# The density and transverse speed of sound of crystals of space group R3m

Using PBEsol as implemented in the unnamed plane-wave code, the density and transverse speed of sound were computed for 11 crystals of space group R3m. The table summarizes these values.

| crystal | density (g/cm³) | transverse speed of sound (km/s) |
|---|---|---|
| GaInAs2 | 5.46 | 2.430 |
| Zn2CdHgS4 | 5.39 | 2.049 |
| GaAlP2 | 3.24 | 3.887 |
| Zn3Be2SeS4 | 3.94 | 3.164 |
| Cu3AgGe4P4S4 | 4.57 | 2.715 |
| MgZnO2 | 4.27 | 3.152 |
| HfGeN2 | 8.89 | 2.320 |
| Ga7Sb3As4 | 5.43 | 2.526 |
| ZrTiPb2O6 | 8.10 | 2.039 |
| AlIn4N5 | 6.39 | 3.007 |
| Ga2In3As3P2 | 5.15 | 2.532 |

The highest density in the table belongs to HfGeN2 (8.89 g/cm³), while GaAlP2 has the lowest (3.24 g/cm³). A higher density usually goes together with a lower transverse speed of sound in this table. A case that does not fit is that of AlIn4N5 and Zn2CdHgS4. The density is 6.39 g/cm³ for AlIn4N5 and 5.39 g/cm³ for Zn2CdHgS4, and the transverse speed of sound is 3.007 km/s and 2.049 km/s, so the crystal with the higher density here has the higher transverse speed of sound.